This table lists the minimum direct gaps of 14 crystals that contain oxygen. The values were calculated with B3LYP in VASP. The crystal structures had been relaxed with PBEsol before these calculations. The calculations did not produce the mean atomic mass. It was worked out from the formula. Some of these crystals exist only on paper. Calculations like ours cannot show whether all of them can be made.

```
crystal,structure,mean atomic mass (u),minimum direct gap (eV)
WMoO6,P2_1/m,47.0,1.6
SnO2,rutile,50.2,3.0
HfGeO4,Pmmn,52.5,3.0
In2O3,R-3c,55.5,3.1
PbTiO3,cubic perovskite,60.6,3.1
TlTcO4,I4_1/a,60.9,3.5
HfTiPb2O6,Imm2,73.7,4.5
HfTiO4,C2,48.4,4.6
ScAlIn2O6,R3,39.8,5.0
MgTiO3,R3m,24.0,5.1
BaSrZrHfO6,Pmmm,59.1,5.4
HfO2,rutile,70.2,5.9
ScH3O3,P6_3/m,13.7,6.6
HfO2,P4_2/nmc,70.2,6.7
```

HfO2 (P4_2/nmc) has a minimum direct gap of 6.7 eV. This is the largest minimum direct gap in the table. WMoO6 has the smallest minimum direct gap, at 1.6 eV. I could not find a clear trend between the mean atomic mass and the minimum direct gap in this table.